Table of minimum direct gaps for crystals that contain sulfur

For 7 crystals that contain sulfur, the minimum direct gaps below were calculated with GLLB-SC in GPAW 26.7.0. Before these calculations, each structure was relaxed with PBEsol. Mean atomic mass comes from the formula, not from the calculations.

```
crystal    structure  minimum direct gap (eV)  mean atomic mass (u)
Cs2HgS2         Pbam                      4.5                 106.1
MgZn3S4         P3m1                      4.0                  43.6
SiSnS4           I-4                      3.9                  45.8
MgSc2S4       spinel                      3.3                  34.6
Ag3SbS3          R3c                      1.8                  77.4
CdSiCS          P3m1                      1.6                  46.1
ZrHfTi2S8         Pm                      1.2                  51.8
```

Mean atomic mass and minimum direct gap show no clear relation in this table. Cs2HgS2 has the largest minimum direct gap in the table (4.5 eV), and ZrHfTi2S8 has the smallest (1.2 eV). SiSnS4 and CdSiCS have nearly the same mean atomic mass (45.8 u and 46.1 u) but clearly different minimum direct gap: 3.9 eV against 1.6 eV.